## Crystals that contain barium: formation energy, density and volume per atom

We start from a table of 14 crystals that contain barium. The columns give the formation energy, density and volume per atom, which were obtained from PBEsol calculations run in GPAW.

```
crystal             formation energy (eV/atom)  density (g/cm³)  volume per atom (Å³)
BaSrZr2S6 (P-6m2)                       −1.773            4.169                  23.9
BaCaMg4Sb4 (P2/m)                       −0.741            4.255                  29.7
Ba2NbSbSe6 (P-3m1)                      −1.050            5.585                  28.6
BaSrTi2O6 (Amm2)                        −3.210            5.625                  12.3
BaSrTi2O6 (P4mm)                        −3.206            5.635                  12.3
Ba3CdF8 (Pm)                            −3.387            5.683                  16.5
BaScGa8 (C2/m)                          −0.355            6.124                  20.1
BaHfPCl (R3m)                           −1.233            6.605                  24.0
Ba2CeSnO6 (P4/mmm)                      −2.743            6.687                  15.6
BaIn3 (Cu3Au type)                      −0.284            6.787                  29.5
BaTi2PbO6 (Imm2)                        −2.772            7.069                  12.6
BaAg2Pb (R-3m)                          −0.222            8.115                  28.7
BaRu2PbO6 (P4/nbm)                      −1.407            8.639                  12.4
BaPtSb (P-6m2)                          −0.915            8.698                  28.9
```

If we sort by formation energy, BaAg2Pb comes out on top with −0.222 eV/atom and Ba3CdF8 ends up last with −3.387 eV/atom. Comparing the columns, crystals with a larger volume per atom mostly have a higher formation energy as well. Compare BaCaMg4Sb4 and BaAg2Pb. BaCaMg4Sb4 has the larger volume per atom, 29.7 Å³ against 28.7 Å³. But its formation energy, −0.741 eV/atom, is lower than the −0.222 eV/atom of BaAg2Pb. Among the crystals, 3 contain titanium. Their formation energy averages −3.063 eV/atom, and that of the other crystals averages −1.283 eV/atom. A useful pair to look at is BaSrTi2O6 (P4mm) and BaRu2PbO6. With a volume per atom of 12.3 Å³ and 12.4 Å³ they are close, yet the formation energy is −3.206 eV/atom for BaSrTi2O6 (P4mm) and −1.407 eV/atom for BaRu2PbO6.